For 12 crystals that contain oxygen, electronic permittivity and effective electron mass were computed at the PBE level using VASP and are summarized in the table. Whether each of these crystals can be made is not addressed by calculations of this kind, and some exist only in computation.

```
crystal	structure	electronic relative permittivity	electron mass (mₑ)
NaInO2	R-3m	3.943	0.27
TiC2O6	C222	3.931	1.95
Na2ZnO2	Ibam	3.627	0.29
MgAlInO4	R3m	3.640	0.30
LuYAl2O6	P-3m1	3.753	0.38
BaZr2PbO6	Amm2	5.409	0.66
ZrHfPb2O6	P4mm	6.005	0.33
SrTiO3	cubic perovskite	6.355	0.58
Sr2ZrSnO6	P4/mbm	4.453	0.38
GaInO3	R32	4.925	0.16
LiSbO3	R-3	3.563	0.44
ZrO2	P4_2/nmc	5.486	0.81
```

Among the listed crystals, electronic permittivity is highest for SrTiO3 (6.355) and lowest for LiSbO3 (3.563). Electronic permittivity varies independently of effective electron mass across the listed crystals, as far as the table shows.